Computed density and Fermi velocity of crystals that contain boron

Here are the density and Fermi velocity for 7 crystals that contain boron. All values were calculated with BLYP, using VASP.

```
crystal	density (g/cm³)	mean Fermi velocity (×10⁵ m/s)
YB2 (P6/mmm)	4.9	5.889
VB (Cmcm)	5.5	3.656
TaB2 (P6/mmm)	11.8	8.237
TaB (Cmcm)	13.6	6.121
MnB2 (P6/mmm)	5.4	4.276
MoB2 (P6/mmm)	7.1	5.870
MgB2 (P6/mmm)	2.6	7.960
```

The density does not follow the Fermi velocity in any obvious pattern here. Of all the crystals here, TaB2 has the highest Fermi velocity (8.237 ×10⁵ m/s), while VB has the lowest (3.656 ×10⁵ m/s).